The table below gives the maximum gap near the Fermi level, outward shift of the neighbours and maximum shift of a host atom of 7 point defects in crystals that contain oxygen, calculated with PBE in VASP.

| crystal | crystal structure | defect | max. gap near the Fermi level (eV) | mean outward shift of neighbours (Å) | max. shift of a host atom (Å) |
|---|---|---|---|---|---|
| SiO2 | P4_2/mnm | O vacancy, −3.6% biaxial strain in the (001) plane, cell of 23 atoms | 3.55 | -0.09 | 0.2 |
| CaGa4O7 | C2/c | O vacancy (site 4 of 4), cell of 23 atoms | 2.39 | -0.17 | 0.2 |
| HfSn3O8 | P2/m | Hf-on-Sn antisite (site 2 of 2), cell of 24 atoms | 1.89 | 0.00 | 0.0 |
| Mg5ZnO6 | C2/m | O vacancy (next to 5 Mg and 1 Zn), cell of 35 atoms | 2.67 | -0.03 | 0.5 |
| Ga3InO6 | Cm | O vacancy (site 3 of 6), cell of 29 atoms | 1.59 | -0.03 | 0.3 |
| MgZn2O3 | P3m1 | Zn-on-Mg antisite (site 2 of 2), cell of 36 atoms | 1.12 | 0.02 | 0.0 |
| TaNbO5 | Pmm2 | Nb-on-Ta antisite, cell of 28 atoms | 2.07 | 0.00 | 0.0 |

The largest maximum gap near the Fermi level in the table belongs to the O vacancy in SiO2, at 3.55 eV, and the smallest to the Zn-on-Mg antisite in MgZn2O3, at 1.12 eV. There is a general tendency for a larger maximum gap near the Fermi level to be accompanied by a smaller outward shift of the neighbours. The tendency does not hold for the Nb-on-Ta antisite in TaNbO5 and the O vacancy in Ga3InO6. Here the crystal with the larger maximum gap near the Fermi level, the Nb-on-Ta antisite in TaNbO5 (2.07 eV against 1.59 eV), has the larger outward shift of the neighbours (0.00 Å against -0.03 Å).